This table covers 9 crystals of space group R3m. For each one it gives the elastic constant C13 and estimated Vickers hardness. We calculated these with SevenNet-0, using SevenNet.

```
crystal	C13 (GPa)	estimated Vickers hardness (GPa)
Ga3InSb2P2	30	2.86
Al2PN	82	5.37
Al3InSb2P2	34	3.11
In2AsP	32	3.36
Al5SbAs2P2	44	4.74
In5SbAs2P2	30	2.37
Ga5SbAs2P2	37	3.74
Al2In2SbAs3	36	3.02
GaIn6Sb7	27	1.91
```

The highest estimated Vickers hardness belongs to Al2PN, with 5.37 GPa. The lowest estimated Vickers hardness belongs to GaIn6Sb7, with 1.91 GPa. Crystals with a higher estimated Vickers hardness mostly have a higher elastic constant C13 as well. This is a trend, not a strict rule. Compare In2AsP with Al2In2SbAs3. The estimated Vickers hardness is higher for In2AsP (3.36 GPa) than for Al2In2SbAs3 (3.02 GPa). But the elastic constant C13 of In2AsP (32 GPa) is lower than that of Al2In2SbAs3 (36 GPa). The mean estimated Vickers hardness is 2.77 GPa for the 6 crystals that contain indium. It is 4.62 GPa for the other crystals. We can follow one element down its group: Al5SbAs2P2 4.74 GPa, Ga5SbAs2P2 3.74 GPa, In5SbAs2P2 2.37 GPa. The estimated Vickers hardness drops from each crystal to the next.